Band gap and density, crystals that contain zinc

The table lists band gap and density for 12 crystals that contain zinc. All values are calculated with r2SCAN in the unnamed plane-wave code.

```
crystal        structure  band gap (eV)  density (g/cm³)
LaZnAuAs2           P3m1            0.0            8.022
Mg7ZnSe8            Cmmm            1.5            4.437
ZnInCuSb2           Pmmm            0.0            7.072
RbZn4As3          P4/mmm            0.3            5.293
Zn4Cd2Te2SeS3         Cm            0.8            5.103
MgZnAg              Cmcm            0.0            6.149
ZnAu3               Cmmm            0.0           16.203
TbYZn4            P6/mmm            0.0            7.103
ZnCd2HgSe4            Cm            0.7            6.114
Zn2Ge2Pb          I4/mmm            0.0            7.918
Y3ZnTlP4           P-43m            1.2            4.035
Zn6TeSe3S2            P2            1.0            5.548
```

Density tends to fall as band gap rises in this table. Mg7ZnSe8 and Y3ZnTlP4 go against this. Mg7ZnSe8 has the larger band gap (1.5 eV against 1.2 eV) but a higher density (4.437 g/cm³ against 4.035 g/cm³). Density ranges from 4.035 g/cm³ for Y3ZnTlP4 to 16.203 g/cm³ for ZnAu3.